### Films with (0001) faces: ionisation energy, minimum direct gap and electron affinity

We calculate the ionisation energy, minimum direct gap and electron affinity of 10 films with (0001) faces with LAK in VASP 6.6.1, and the following table reports the results. The crystal structures used here come from an earlier relaxation with PBE.

```
crystal          crystal structure                     film  ionisation energy (eV)  minimum direct gap (eV)  electron affinity (eV)
SiO2(0001)                  P3_221                    7.4 Å                   8.815                    4.095                   4.744
Lu2SO2(0001)                     –   12 Å, S at the surface                   7.723                    3.156                   4.816
Mg2TiSiO6(0001)                  –   9 Å, Si at the surface                   7.678                    4.014                   3.664
Al2O3(0001)                   R-3c                    8.7 Å                   7.042                    5.461                   1.600
Si3N4(0001)                 P6_3/m                    5.9 Å                   6.405                    2.811                   3.595
Sn3N4(0001)                 P6_3/m                    3.5 Å                   6.313                    1.567                   4.873
Lu2SeO2(0001)                    –  12 Å, Se at the surface                   6.288                    1.950                   4.765
Rh2S3(0001)                   R-3c                   10.6 Å                   5.434                    0.799                   4.813
MgTiO3(0001)                     –   9 Å, Ti at the surface                   4.638                    2.834                   1.915
Ge(0001)                  P6_3/mmc         13.3 Å, H-capped                   4.576                    0.689                   3.887
```

A higher ionisation energy tends to go with a larger minimum direct gap in this table. Sn3N4(0001) and MgTiO3(0001) depart from the trend. With an ionisation energy of 6.313 eV, Sn3N4(0001) exceeds MgTiO3(0001) (4.638 eV), yet the minimum direct gap of Sn3N4(0001), 1.567 eV, is smaller than that of MgTiO3(0001), 2.834 eV. The tendency fails again for Lu2SO2(0001) and Al2O3(0001). Lu2SO2(0001) has the higher ionisation energy, 7.723 eV against 7.042 eV, while its minimum direct gap of 3.156 eV remains smaller than the 5.461 eV we find for Al2O3(0001). Consider MgTiO3(0001) and Ge(0001). Their ionisation energy nearly coincides at 4.638 eV and 4.576 eV, while the minimum direct gap takes the distinct values 2.834 eV and 0.689 eV. For the ionisation energy, SiO2(0001) marks the upper end of the table at 8.815 eV, and Ge(0001) marks the lower end at 4.576 eV.